**Results for films with (100) faces that contain silicon: surface energy, work function and mean nearest-neighbour distance**

The table lists the surface energy, work function and mean nearest-neighbour distance of 18 films with (100) faces that contain silicon, calculated with LDA in CP2K 2026.2.

```
crystal          crystal structure    film  surface energy (J/m²)  work function (eV)  mean nearest-neighbour distance (Å)
Ti2SiGe3(100)                   C2   8.7 Å                   1.75                 4.4                                 2.53
NaAlSi(100)                 P4/nmm   6.2 Å                   0.83                 3.9                                 2.67
MoSiGe(100)                   I4mm  11.4 Å                   2.72                 5.0                                 2.57
CoNiSi4(100)                  Pmmn   7.5 Å                   1.90                 5.2                                 2.28
ZrTiSi2(100)                Pmn2_1   3.7 Å                   2.27                 4.3                                 2.49
ZrCo2Si2(100)               I4/mmm   5.6 Å                   3.03                 4.8                                 2.30
ZrNiSi2(100)                Pmn2_1   7.7 Å                   1.72                 4.3                                 2.38
Ti2SiGe(100)                  C2/m   8.7 Å                   1.36                 3.9                                 2.58
TiSi(100)                     Pnma   9.7 Å                   2.77                 3.1                                 2.42
TiNiSi2(100)                Pmn2_1   7.6 Å                   1.78                 4.5                                 2.35
Zr3Si2(100)                 P4/mbm  10.7 Å                   2.61                 3.9                                 2.59
CoNi2Si6(100)                 Immm   7.5 Å                   1.76                 5.1                                 2.28
ZrTiSi3Ge(100)                  C2   8.7 Å                   1.81                 4.3                                 2.50
ZrCuSiAs(100)               P4/nmm   5.5 Å                   2.06                 4.8                                 2.50
TiSi2(100)                    Cmcm   8.9 Å                   2.38                 4.7                                 2.45
TiCoSi(100)                   Pnma  12.1 Å                   3.13                 4.9                                 2.31
Si2Ge2SnC(100)                Imm2   7.2 Å                   1.00                 4.9                                 2.15
Co3Ni2Si10(100)               C2/m  10.9 Å                   2.25                 5.1                                 2.25
```

NaAlSi(100) has the largest mean nearest-neighbour distance in the table (2.67 Å), and Si2Ge2SnC(100) has the smallest mean nearest-neighbour distance (2.15 Å). Mean nearest-neighbour distance and work function mostly move in opposite directions in this set.

Compare MoSiGe(100) and ZrNiSi2(100): mean nearest-neighbour distance 2.57 Å and 2.38 Å, work function 5.0 eV and 4.3 eV. Despite the larger mean nearest-neighbour distance, MoSiGe(100) has the larger work function. A similar mean nearest-neighbour distance does not imply a similar work function: MoSiGe(100) has 2.57 Å and 5.0 eV, Ti2SiGe(100) has 2.58 Å and 3.9 eV.